Results for crystals that contain magnesium: band gap, mean nearest-neighbour distance and maximum zone-centre phonon frequency without LO shift

Calculations with r2SCAN in the unnamed code gave the band gap, mean nearest-neighbour distance and maximum zone-centre phonon frequency without LO shift of 17 crystals that contain magnesium, which are listed in the table. The mean atomic mass in the table was not a calculated result but followed from the formula.

| crystal | structure | band gap (eV) | mean atomic mass (u) | mean nearest-neighbour distance (Å) | max. phonon at Γ, no LO shift (cm⁻¹) |
|---|---|---|---|---|---|
| MgC2 | C2/m | 2.786 | 16.1 | 1.5703 | 1948 |
| MgTaNbO6 | P-42_1m | 2.846 | 43.8 | 1.9894 | 882 |
| MgCd2WO6 | I4/m | 2.387 | 52.9 | 2.0047 | 874 |
| MgZr4ZnO10 | Amm2 | 4.805 | 38.4 | 2.0232 | 718 |
| MgTiF6 | R-3 | 5.191 | 23.3 | 1.8821 | 678 |
| Mg2ZnHgO4 | P4mm | 0.000 | 47.3 | 2.0548 | 582 |
| MgZn4O5 | C2/m | 2.091 | 36.6 | 2.1162 | 530 |
| MgF2 | rutile | 8.070 | 20.8 | 1.9803 | 518 |
| Mg3Zn3Se2S4 | P3m1 | 2.339 | 46.3 | 2.4030 | 404 |
| Mg2Zn2CdS5 | I-4m2 | 2.644 | 45.2 | 2.3982 | 396 |
| MgSiAs2 | I-42d | 1.526 | 50.6 | 2.4239 | 392 |
| Na4Mg2CS2 | P4/mmm | 0.000 | 24.1 | 2.5907 | 388 |
| MgAlSi | P4/nmm | 0.000 | 26.5 | 2.6238 | 367 |
| Mg3As2 | Pn-3m | 1.247 | 44.6 | 2.6686 | 367 |
| Li2MgSb | P4/mmm | 0.000 | 40.0 | 2.9989 | 356 |
| LiMg7 | P-6m2 | 0.000 | 22.1 | 3.1214 | 301 |
| Mg2PbTe2Se | Cm | 1.502 | 98.3 | 2.7346 | 284 |

With an almost equal mean nearest-neighbour distance, at 2.0232 Å and 2.0548 Å, MgZr4ZnO10 and Mg2ZnHgO4 still differed in the band gap, at 4.805 eV and 0.000 eV. Where the mean nearest-neighbour distance was larger, the band gap was usually smaller.

MgSiAs2 (mean nearest-neighbour distance 2.4239 Å, band gap 1.526 eV) and Mg2ZnHgO4 (mean nearest-neighbour distance 2.0548 Å, band gap 0.000 eV) did not fit: the crystal with the larger mean nearest-neighbour distance had the larger band gap. Mg2PbTe2Se and Na4Mg2CS2 did not follow the tendency either. Although Mg2PbTe2Se had the larger mean nearest-neighbour distance, 2.7346 Å to 2.5907 Å, its band gap of 1.502 eV was larger than the 0.000 eV found for Na4Mg2CS2.